VASP 6.6.1 calculations with r2SCAN supplied the band gap and electron affinity of the 19 films with (001) faces tabulated below. The geometries used here come from an earlier relaxation with PBEsol.

| crystal | crystal structure | film | band gap (eV) | electron affinity (eV) |
|---|---|---|---|---|
| GeO2(001) | rutile | 7.2 Å | 1.09 | 6.298 |
| AgF(001) | rock salt | 9.8 Å | 0.36 | 6.031 |
| NiWO4(001) | P2/c | 4.9 Å | 1.90 | 5.326 |
| TaNO(001) | P2_1/c | 10.2 Å | 2.14 | 5.038 |
| RuSe2(001) | Pa-3 | 11.9 Å | 0.62 | 4.523 |
| LiGaO2(001) | I4_1/amd | 4.3 Å | 1.50 | 4.502 |
| ZrGeSeO3(001) | – | 10 Å, Se at the surface | 0.62 | 4.441 |
| Mg4Sb2O(001) | I4/mmm | 21.6 Å | 0.15 | 4.220 |
| TiGeO4(001) | P-42_1m | 11.8 Å | 2.06 | 4.111 |
| Na4SnS4(001) | P-42_1c | 6.9 Å | 2.63 | 3.570 |
| YbPbTe2(001) | – | 12 Å, Pb at the surface | 0.90 | 3.364 |
| Cs2AgAuCl4(001) | – | 11 Å, Au at the surface | 1.98 | 3.342 |
| Mg3Zn2O5(001) | Immm | 7.5 Å | 1.44 | 2.785 |
| AgAsO2(001) | C2 | 18.9 Å | 2.55 | 2.702 |
| AlPO4(001) | P2_1 | 4.5 Å | 6.40 | 2.310 |
| SrS(001) | rock salt | 14.9 Å | 2.84 | 1.906 |
| ZrO2(001) | rutile | 4.8 Å | 3.02 | 1.849 |
| BaCl2(001) | Pnma | 18.7 Å | 5.68 | 1.198 |
| Li2CO3(001) | C2/c | 5.6 Å | 5.77 | 0.623 |

A larger band gap goes, on the whole, with a smaller electron affinity. TaNO(001) runs against this tendency: its band gap of 2.14 eV is larger than that of YbPbTe2(001) (0.90 eV), yet its electron affinity, 5.038 eV, is larger than the 3.364 eV of YbPbTe2(001). The electron affinity ranges from 0.623 eV for Li2CO3(001) to 6.298 eV for GeO2(001). Split by whether they contain germanium, the crystals give mean electron affinities of 4.950 eV for the 3 that do and 3.331 eV for the others.